## Band gap and formation energy for a set of crystals that contain oxygen

The band gap and formation energy of 12 crystals that contain oxygen were obtained from PBEsol calculations run in the unnamed plane-wave code, and the results are tabulated here.

| crystal | band gap (eV) | formation energy (eV/atom) |
|---|---|---|
| NbAlCO (P3m1) | 0.00 | -0.88 |
| CaBi2O6 (Pmn2_1) | 0.55 | -1.30 |
| Mo2Pb3O7 (I4/mmm) | 0.00 | -1.49 |
| GaBO3 (R-3c) | 4.16 | -2.20 |
| Ba2SnO4 (Pnma) | 2.88 | -2.31 |
| Sr3MgO4 (P4/mmm) | 2.93 | -2.64 |
| LiLaNb2O7 (I-4m2) | 1.60 | -2.88 |
| EuO (rock salt) | 0.00 | -2.94 |
| KSrHf2O6 (P4/mmm) | 0.00 | -2.96 |
| TiAl3O6 (R3) | 0.00 | -2.97 |
| BaSrTi2O6 (R3m) | 2.13 | -3.24 |
| Sr2ZrTiO6 (P4/mcc) | 2.65 | -3.29 |

Within this table, no clear connection was found between the band gap of a crystal and its formation energy.